Below are minimum direct gap and mean nearest-neighbour distance for 13 crystals that contain aluminium. The values were computed with r2SCAN, using the unnamed plane-wave code. Mean atomic masses are taken from the formulas, not from the calculations.

```json
[
  {"crystal": "Al4SiSnO10", "structure": "Amm2", "mean atomic mass (u)": 25.9, "minimum direct gap (eV)": 4.48, "mean nearest-neighbour distance (Å)": 1.8224},
  {"crystal": "LaAl2BiO6", "structure": "P4_2/mcm", "mean atomic mass (u)": 49.8, "minimum direct gap (eV)": 3.50, "mean nearest-neighbour distance (Å)": 2.0211},
  {"crystal": "YAlAsN", "structure": "P3m1", "mean atomic mass (u)": 51.2, "minimum direct gap (eV)": 2.74, "mean nearest-neighbour distance (Å)": 2.1200},
  {"crystal": "Sc4AlInN6", "structure": "C2", "mean atomic mass (u)": 33.8, "minimum direct gap (eV)": 2.09, "mean nearest-neighbour distance (Å)": 2.1731},
  {"crystal": "Al3In2P5", "structure": "Imm2", "mean atomic mass (u)": 46.5, "minimum direct gap (eV)": 1.58, "mean nearest-neighbour distance (Å)": 2.3991},
  {"crystal": "Al4SbAsP2", "structure": "Pm", "mean atomic mass (u)": 45.8, "minimum direct gap (eV)": 0.96, "mean nearest-neighbour distance (Å)": 2.4219},
  {"crystal": "GaAlAs2", "structure": "I-42d", "mean atomic mass (u)": 61.6, "minimum direct gap (eV)": 1.80, "mean nearest-neighbour distance (Å)": 2.4565},
  {"crystal": "Al2TeSe4", "structure": "I4/m", "mean atomic mass (u)": 71.1, "minimum direct gap (eV)": 2.09, "mean nearest-neighbour distance (Å)": 2.4745},
  {"crystal": "AlInAs2", "structure": "I-42d", "mean atomic mass (u)": 72.9, "minimum direct gap (eV)": 1.30, "mean nearest-neighbour distance (Å)": 2.5056},
  {"crystal": "Al2GaSb2As", "structure": "Imm2", "mean atomic mass (u)": 73.7, "minimum direct gap (eV)": 0.95, "mean nearest-neighbour distance (Å)": 2.5358},
  {"crystal": "AlAgSe2", "structure": "P3m1", "mean atomic mass (u)": 73.2, "minimum direct gap (eV)": 1.59, "mean nearest-neighbour distance (Å)": 2.5497},
  {"crystal": "Al2InSb3", "structure": "Imm2", "mean atomic mass (u)": 89.0, "minimum direct gap (eV)": 1.29, "mean nearest-neighbour distance (Å)": 2.6952},
  {"crystal": "Al2In3Sb5", "structure": "Imm2", "mean atomic mass (u)": 100.7, "minimum direct gap (eV)": 0.74, "mean nearest-neighbour distance (Å)": 2.7235}
]
```

The table shows a tendency toward a larger mean nearest-neighbour distance in crystals with a higher mean atomic mass. Against the tendency: mean atomic mass 51.2 u for YAlAsN and 45.8 u for Al4SbAsP2, mean nearest-neighbour distance 2.1200 Å and 2.4219 Å. The mean nearest-neighbour distance of YAlAsN is thus smaller despite its higher mean atomic mass. Of the crystals listed, Al2In3Sb5 has the largest mean nearest-neighbour distance and Al4SiSnO10 the smallest.